### Volume per atom and density of crystals of two elements

Below are 10 crystals of two elements. The columns give their volume per atom and density. These values come from PBE+D2 calculations in ABINIT.

```
crystal    structure  volume per atom (Å³)  density (g/cm³)
SnO2        P4_2/mnm                  12.3             6.80
MgB2          P6/mmm                   9.4             2.71
BN          P6_3/mmc                   8.4             2.44
MoS2           P-3m1                  18.1             4.90
TiSi            Cmmm                  14.4             4.38
TiAs     zinc blende                  23.0             4.43
TiB2          P6/mmm                   8.4             4.59
CdSe        wurtzite                  28.4             5.60
CrB2          P6/mmm                   7.5             5.45
YB2           P6/mmm                  11.9             5.13
```

The density ranges from 2.44 g/cm³ to 6.80 g/cm³. The low end is BN. The high end is SnO2. The volume per atom and the density seem unrelated in this set. The density follows from two numbers. One is the mean atomic mass in u. The other is the volume per atom in Å³. Their ratio times 1.6605 is the density in g/cm³. The mean density is 4.06 g/cm³ for the 5 crystals that contain boron. It is 5.22 g/cm³ for the others.